**Crystals that contain platinum: formation energy, maximum atomic spin moment and volume per atom**

Calculations with PBE in VASP give the formation energy, maximum atomic spin moment and volume per atom of 10 crystals that contain platinum, collected in the table below. Of all the numbers in the table, only the mean atomic mass is fixed by the formula instead of calculated.

```
crystal     structure  formation energy (eV/atom)  max. spin moment of an atom (μB)  mean atomic mass (u)  volume per atom (Å³)
NiPtSi3          Pnma                      -0.381                               0.0                  67.6                  14.6
MnNi4Pt2Ru       Pmm2                      -0.075                               3.6                  97.6                  12.9
Fe2CoPt          Pmmm                      -0.087                               2.8                  91.4                  12.8
MnNi5Pt6       P4/mmm                      -0.133                               3.7                 126.6                  13.6
NiAuPdPt           Cm                       0.056                               0.8                 139.3                  15.1
Sr2FePtO6      P4/mmm                      -1.651                               3.1                  52.2                  12.4
Fe2Pt            C2/m                      -0.083                               2.8                 102.3                  13.4
Fe2Co3Pt3        Pmmm                      -0.139                               3.0                 109.2                  13.1
NiPt2RuSi4         Pm                      -0.622                               0.2                  82.8                  14.2
In9Ni2Pt11       C2/m                      -0.381                               0.0                 149.8                  17.7
```

As a rule, the maximum atomic spin moment falls as the volume per atom rises in this table. MnNi5Pt6 and Fe2CoPt go against this tendency. MnNi5Pt6 has the larger volume per atom (13.6 Å³ against 12.8 Å³), yet its maximum atomic spin moment is larger than that of Fe2CoPt: 3.7 μB compared with 2.8 μB. As a rule, PBE gives volumes a little larger than measured, and densities correspondingly a little too low. Some of these crystals exist only on paper, and calculations of this kind cannot show which of them can be made.